Selected crystals of three elements and their calculated formation energy and mean nearest-neighbour distance

Calculations with PBEsol in VASP provided the formation energy and mean nearest-neighbour distance of the 16 crystals of three elements collected in the following table. Unlike the other quantities, the mean atomic mass is determined by the formula alone and was not calculated.

| crystal | formation energy (eV/atom) | mean nearest-neighbour distance (Å) | mean atomic mass (u) |
|---|---|---|---|
| GdMgCo4 (F-43m) | −0.1009 | 2.5786 | 69.55 |
| Al2AsN (F-43m) | −0.5262 | 2.0848 | 35.72 |
| Ta5Nb3N8 (Amm2) | −1.3097 | 2.1909 | 80.97 |
| CoNi3B4 (Pm) | −0.3404 | 1.9428 | 34.78 |
| TiNbO4 (Imm2) | −2.8063 | 1.8896 | 34.13 |
| Ni2AuSn (Heusler) | −0.1631 | 2.6434 | 108.27 |
| AlCoCu (P3m1) | −0.0188 | 2.4576 | 49.82 |
| Al2CuAg2 (R3m) | −0.0345 | 2.6394 | 66.65 |
| Y2Ta2O9 (C2/m) | −2.9002 | 1.9810 | 52.59 |
| Cu2TeS (P3m1) | −0.0833 | 2.3131 | 71.69 |
| InPtSn (P4/mmm) | −0.4967 | 2.7557 | 142.87 |
| BSbO4 (I-4) | −1.6933 | 1.5458 | 32.76 |
| Cr2CuS4 (spinel) | −0.6626 | 2.2592 | 42.25 |
| TaMoB4 (Pmmm) | −0.5284 | 1.9700 | 53.36 |
| HfSiO4 (Pmn2_1) | −3.0746 | 1.8600 | 45.10 |
| NbAlO4 (P2_1) | −2.8637 | 1.9022 | 30.65 |

Crystals with a higher mean atomic mass generally have a larger mean nearest-neighbour distance as well, although the relation is not strict. One deviation concerns TaMoB4 and Cr2CuS4. The mean atomic mass is higher for TaMoB4, at 53.36 u against 42.25 u, but the mean nearest-neighbour distance of TaMoB4, 1.9700 Å, is smaller than that of Cr2CuS4, 2.2592 Å. A further exception is found for Ta5Nb3N8 and AlCoCu: Ta5Nb3N8 has the higher mean atomic mass of the two (80.97 u against 49.82 u), yet its mean nearest-neighbour distance of 2.1909 Å is smaller than that of AlCoCu (2.4576 Å).